Densities of states near the Fermi level across crystals of three elements

The densities of states near the Fermi level of 13 crystals of three elements were calculated with PBE+D3(BJ) in CP2K and are gathered in the table that follows. The geometries are taken from an earlier relaxation carried out with PBEsol. The mean atomic mass in the table is not a calculated result but follows directly from the chemical formula.

```
crystal	DOS within 0.2 eV of the Fermi level (states/eV per atom)	mean atomic mass (u)
MgCuP (P6_3/mmc)	0.115	39.61
CaHgH3 (R3c)	0.181	48.74
Zn2SeS (R-3m)	0.190	60.45
Al5Cu3Ag2 (C2/m)	0.214	54.13
Si5GeC2 (R3m)	0.229	29.63
Si2GeC (P6_3mc)	0.230	35.20
CuAg5Sn2 (Pm)	0.257	105.04
In3Au2Sn (R3m)	0.357	142.85
In2AuSb2 (P2/c)	0.363	134.03
CaZn4Cu (Cmmm)	0.417	60.86
CaHgI3 (R3c)	0.466	124.27
CaHgCl3 (R3c)	0.522	69.40
BiSbSe4 (P-6m2)	0.607	107.77
```

As a rule, though with exceptions, a crystal whose mean atomic mass is higher also has a higher density of states near the Fermi level. Compare In3Au2Sn with CaHgCl3. The former has the higher mean atomic mass, 142.85 u against 69.40 u, but its density of states near the Fermi level is lower, 0.357 states/eV per atom against 0.522 states/eV per atom.